Point defects in crystals that contain sulfur and their calculated gap between filled and empty levels and maximum atomic spin moment

The following table summarizes the gap between filled and empty levels and maximum atomic spin moment of 7 point defects in crystals that contain sulfur, as calculated with VASP 6.6.1 at the B3LYP level. All calculations were performed on geometries previously relaxed with PBEsol.

| crystal | crystal structure | defect | gap between filled and empty levels (eV) | max. spin moment of an atom (μB) |
|---|---|---|---|---|
| Cd2TeS | P3m1 | Mn-doped, +3% biaxial strain in the (0001) plane, cell of 36 atoms | 1.47 | 4.4 |
| CrCuS2 | R3m | S-on-Cu antisite, +3% biaxial strain in the (0001) plane, cell of 28 atoms | 1.29 | 3.0 |
| MgCdSeS | P3m1 | Sb-doped, cell of 36 atoms | 0.25 | 0.0 |
| CdHgS2 | P3m1 | As-doped, cell of 36 atoms | 0.66 | 0.2 |
| CsLaS2 | R-3m | La vacancy, +2% biaxial strain in the (0001) plane, cell of 27 atoms | 0.91 | 0.3 |
| Zn2SeS | P3m1 | Zn vacancy (next to 3 S and 1 Se), +3% biaxial strain in the (0001) plane, cell of 35 atoms | 0.55 | 0.2 |
| Be4CdSe2S3 | R3m | Be-on-S antisite (site 1 of 3), cell of 40 atoms | 1.34 | 0.4 |

Crystals with a larger gap between filled and empty levels tend to have a larger maximum atomic spin moment as well. A deviation is observed for the Be-on-S antisite in Be4CdSe2S3 compared with the S-on-Cu antisite in CrCuS2. Its gap between filled and empty levels is larger (1.34 eV against 1.29 eV), but its maximum atomic spin moment (0.4 μB) is smaller than that of the S-on-Cu antisite in CrCuS2 (3.0 μB).